Calculated values of elastic constant C11, elastic constant C44 and transverse speed of sound are given below for 10 crystals that contain lanthanum. All calculations used PBEsol and were run in Quantum ESPRESSO.

| crystal | structure | C11 (GPa) | C44 (GPa) | transverse speed of sound (km/s) |
|---|---|---|---|---|
| LaIr2Si2 | I4/mmm | 312 | 115.4 | 3.10 |
| LaNi2Si2 | I4/mmm | 229 | 72.3 | 3.10 |
| La3PbC | Pm-3m | 133 | 36.6 | 2.34 |
| LaPtSb | half-Heusler | 168 | 24.4 | 1.85 |
| LaGaO3 | cubic perovskite | 338 | 112.8 | 3.87 |
| LaAlSi | I4_1md | 128 | 68.2 | 3.50 |
| LaPd3 | Cu3Au type | 194 | 59.0 | 2.25 |
| LaB2C2 | P4/mbm | 438 | 95.0 | 4.75 |
| LaRu2Si2 | I4/mmm | 255 | 75.9 | 3.21 |
| KLaO2 | R-3m | 167 | 25.2 | 2.83 |

There is a general tendency for the elastic constant C44 to be higher where the transverse speed of sound is higher. Compare LaAlSi with LaIr2Si2: transverse speed of sound 3.50 km/s against 3.10 km/s, elastic constant C44 68.2 GPa against 115.4 GPa. Here the higher transverse speed of sound comes with a lower elastic constant C44, contrary to the tendency. At the top of the range for transverse speed of sound is LaB2C2, with 4.75 km/s. At the bottom is LaPtSb, with 1.85 km/s.